## Volume per atom and net spin moment per atom of crystals that contain arsenic

For 11 crystals that contain arsenic, PBE calculations in VASP yield the volume per atom and net spin moment per atom shown in the table. The mean atomic mass column reflects the formula of each crystal, not a computed value.

```
crystal	structure	mean atomic mass (u)	volume per atom (Å³)	net moment per atom (μB)
Rb2VAs	P2_12_12_1	74.2	43.4	0.000
Rb7VAs3P	Pmn2_1	75.4	36.5	0.000
Co2CuAs	Pnma	64.1	12.8	0.000
BaFeAuAs2	I-4m2	108.0	23.1	0.000
FeNiAs8	C2/c	71.4	19.1	0.000
CeRh2As2	P4/nmm	99.2	18.3	0.060
Y2AlCo2As	P4mm	66.3	18.5	0.099
CrCoSi6As6	P2_1	52.1	18.4	0.214
Sr2MnGa3As4	P2/m	73.9	25.2	0.400
Ba3CrSb2As	Cmce	111.8	37.0	0.429
Fe5Sn2As	Pbam	73.9	14.4	1.306
```

The table shows no clear relation between the net spin moment per atom and the volume per atom.